## Crystals that contain silver, volume per atom and Poisson's ratio

I ran MACE-MPA-0 calculations in MACE on 11 crystals that contain silver to get their volume per atom and Poisson's ratio. The table gives the results.

```
crystal,structure,volume per atom (Å³),Poisson's ratio
TaAg2SbO6,R-3,12.5,0.30
Al2NiCu2Ag,P4mm,13.3,0.37
Al3Cu3AgPt5,P2/m,14.3,0.33
Cu2AgPt,I-4m2,14.5,0.39
Al2Ni2CuAg5,Pm,15.6,0.35
Ni3Ag3Sn2,P4mm,16.2,0.35
LiAgGe,P6_3/mmc,17.2,0.35
Hf4Al6AgAu,C2/m,17.6,0.26
MgAg,CsCl type,18.5,0.32
MgCdAg2,Heusler,18.9,0.38
MnAgAsS3,Cc,22.3,0.36
```

The Poisson's ratio and the volume per atom appear unrelated here.